**Calculated values: substitution energy and distance to the site's neighbours of indium-doped crystals**

For 9 indium-doped crystals, the table gives the substitution energy and distance to the site's neighbours as calculated with PBEsol in VASP 6.6.1.

```json
[
  {"crystal": "MgZnO2", "crystal structure": "P3m1", "defect": "In-doped, cell of 32 atoms", "substitution energy (eV)": 1.05, "mean distance to neighbours (Å)": 2.0989},
  {"crystal": "Ge3N4", "crystal structure": "Fd-3m", "defect": "In-doped, cell of 28 atoms", "substitution energy (eV)": 2.16, "mean distance to neighbours (Å)": 2.0681},
  {"crystal": "Y2MgC2", "crystal structure": "P-6m2", "defect": "In-doped, cell of 35 atoms", "substitution energy (eV)": -0.15, "mean distance to neighbours (Å)": 2.2037},
  {"crystal": "Cu3Se2", "crystal structure": "P-42_1m", "defect": "In-doped, cell of 30 atoms", "substitution energy (eV)": -0.04, "mean distance to neighbours (Å)": 2.6817},
  {"crystal": "SrAuSi3", "crystal structure": "I4mm", "defect": "In-doped, cell of 25 atoms", "substitution energy (eV)": 1.68, "mean distance to neighbours (Å)": 2.6713},
  {"crystal": "IrO2", "crystal structure": "P4_2/mnm", "defect": "In-doped, cell of 24 atoms", "substitution energy (eV)": -1.22, "mean distance to neighbours (Å)": 2.0894},
  {"crystal": "CdSnP2", "crystal structure": "R3m", "defect": "In-doped, cell of 28 atoms", "substitution energy (eV)": -0.34, "mean distance to neighbours (Å)": 2.5370},
  {"crystal": "CoGe", "crystal structure": "P2_13", "defect": "In-doped, cell of 32 atoms", "substitution energy (eV)": 1.17, "mean distance to neighbours (Å)": 2.7022},
  {"crystal": "Cd2HgSeS2", "crystal structure": "P3m1", "defect": "In-doped, cell of 24 atoms", "substitution energy (eV)": 0.36, "mean distance to neighbours (Å)": 2.5903}
]
```

Across the table, the distance to the site's neighbours gives no clear indication of the substitution energy. The defects considered are neutral, and the pure elements serve as the reservoirs for exchanged atoms.